# Calculated bulk modulus, density of states near the Fermi level, shear modulus and Fermi velocity of crystals that contain silicon

We report the bulk modulus, density of states near the Fermi level, shear modulus and Fermi velocity of 7 crystals that contain silicon, calculated at the PBE level with GPAW 26.7.0.

| crystal | structure | bulk modulus (GPa) | DOS within 0.2 eV of the Fermi level (states/eV per atom) | shear modulus (GPa) | mean Fermi velocity (×10⁵ m/s) |
|---|---|---|---|---|---|
| W2SiC | P4/mmm | 247.6 | 0.593 | 77.89 | 5.07 |
| Ta2SiC | P4/mmm | 215.5 | 0.465 | 117.35 | 6.67 |
| Nb2SiC | P4/mmm | 196.6 | 0.530 | 110.91 | 5.62 |
| NbNiSi | half-Heusler | 177.5 | 0.956 | 71.55 | 3.06 |
| TiWSi2 | P-6m2 | 170.1 | 0.436 | 82.27 | 4.43 |
| HfCoSi | half-Heusler | 157.9 | 1.381 | 49.68 | 1.77 |
| BaSi2 | P6/mmm | 47.5 | 0.639 | 19.18 | 5.44 |

Crystals with a higher density of states near the Fermi level tend to have a lower shear modulus. An exception is Ta2SiC, whose density of states near the Fermi level of 0.465 states/eV per atom exceeds that of TiWSi2 (0.436 states/eV per atom), yet whose shear modulus (117.35 GPa) is higher than that of TiWSi2 (82.27 GPa). With 117.35 GPa, the shear modulus of Ta2SiC is the highest in the set. At the other end, BaSi2 has 19.18 GPa.